**Crystals with the rock-salt structure: lattice parameter a and elastic constant C44**

This memo covers 11 crystals with the rock-salt structure. For each, lattice parameter a and elastic constant C44 were calculated with SevenNet-l3i5, using SevenNet.

```
crystal  a (Å)  C44 (GPa)
ZnSe     5.375       35.7
AlP      5.025       40.6
CuO      4.237       65.9
SnSe     6.061       12.0
VC       4.161       99.6
YS       5.541       13.9
TaC      4.481      113.1
LaS      5.879       14.0
ZnO      4.338       76.0
ZrSi     5.419       14.9
NbC      4.505      120.9
```

The elastic constant C44 ranges from 12.0 GPa for SnSe to 120.9 GPa for NbC. Crystals with a higher elastic constant C44 mostly have a smaller lattice parameter a. The trend fails for NbC and CuO. Of the two, NbC has the higher elastic constant C44, at 120.9 GPa against 65.9 GPa. Yet its lattice parameter a of 4.505 Å is larger than the 4.237 Å of CuO. Moving down the group in VC 99.6 GPa, NbC 120.9 GPa, TaC 113.1 GPa, the elastic constant C44 shows no steady trend.